I ran 14 crystals of space group I-42d through ABINIT 10.8.3 at the PBE level. The table gives their band gaps. I didn't relax the structures with the method used here. They had been relaxed with PBEsol beforehand. The mean atomic mass column comes straight from the formula, not from the calculations.

```
crystal  band gap (eV)  mean atomic mass (u)
MgSiAs2           1.16                    51
InCuSe2           0.00                    84
AlAgS2            1.93                    50
SiS2              3.02                    31
CdSnSb2           0.00                   119
HgCdTe2           0.00                   142
MgCdTe2           1.62                    98
InAgSe2           0.00                    95
CdSiAs2           0.65                    73
CdSnAs2           0.00                    95
Zr2HfN4           1.53                    60
AlAgTe2           1.18                    98
CuBS2             1.69                    35
AlAgSe2           1.17                    73
```

In AlAgS2 1.93 eV, AlAgSe2 1.17 eV, AlAgTe2 1.18 eV, one element is replaced by the next one down its group. The band gap goes up at some steps and down at others. If you sort by mean atomic mass, the band gap mostly drops as you go. A higher mean atomic mass tends to mean a smaller band gap. It doesn't hold for every pair. MgCdTe2 has a mean atomic mass of 98 u and CdSiAs2 one of 73 u. Still, the band gap of MgCdTe2 (1.62 eV) is larger than that of CdSiAs2 (0.65 eV). Likewise for AlAgTe2 and InCuSe2. For AlAgTe2 the mean atomic mass is 98 u, for InCuSe2 it is 84 u. So AlAgTe2 has the higher mean atomic mass. But the band gap of AlAgTe2 (1.18 eV) is larger than that of InCuSe2 (0.00 eV). Of these crystals, 3 contain sulfur. Their mean band gap is 2.21 eV, against 0.66 eV for the rest.